10 tin-doped crystals. Columns: distance to the site's neighbours, density of states near the Fermi level and change in volume per atom. Values calculated with PBEsol, run in VASP.

| crystal | crystal structure | defect | mean distance to neighbours (Å) | DOS within 0.4 eV of the Fermi level (states/eV per atom) | change in volume (%) |
|---|---|---|---|---|---|
| In2SbP | P3m1 | Sn-doped, cell of 36 atoms | 2.711 | 0.121 | 0.682 |
| Si3GeC2 | C222 | Sn-doped, cell of 24 atoms | 2.440 | 0.123 | 1.719 |
| GaIn2Sb3 | P3m1 | Sn-doped, cell of 24 atoms | 2.850 | 0.138 | 1.178 |
| Al8CuPt3 | Cmmm | Sn-doped, cell of 24 atoms | 2.616 | 0.366 | 1.961 |
| WN | P6_3/mmc | Sn-doped, cell of 32 atoms | 2.259 | 0.371 | 1.397 |
| Mg | hcp | Sn-doped, cell of 36 atoms | 3.176 | 0.383 | -0.146 |
| TiTaAl4 | Amm2 | Sn-doped, cell of 36 atoms | 2.889 | 0.457 | 1.174 |
| NiSiAs | half-Heusler | Sn-doped, cell of 24 atoms | 2.578 | 0.538 | 2.942 |
| Mo | bcc | Sn-doped, cell of 32 atoms | 2.793 | 0.609 | 0.849 |
| Ti4Sb3 | I-43d | Sn-doped, cell of 28 atoms | 2.821 | 0.891 | 0.001 |

Crystals with a larger change in volume per atom mostly have a smaller distance to the site's neighbours. Sn-doped GaIn2Sb3 and Sn-doped In2SbP go against the trend. Change in volume per atom: 1.178 % and 0.682 %. Distance to the site's neighbours: 2.850 Å and 2.711 Å, so the distance to the site's neighbours of Sn-doped GaIn2Sb3 is larger. One more deviation concerns Sn-doped Al8CuPt3 and Sn-doped WN. Of the two, Sn-doped Al8CuPt3 has the larger change in volume per atom, 1.961 % to 1.397 %. Its distance to the site's neighbours (2.616 Å) is nevertheless larger than that of Sn-doped WN (2.259 Å). 3 crystals contain antimony. Their mean change in volume per atom is 0.620 %, against 1.414 % for the rest. The largest change in volume per atom belongs to Sn-doped NiSiAs (2.942 %) and the smallest to Sn-doped Mg (-0.146 %).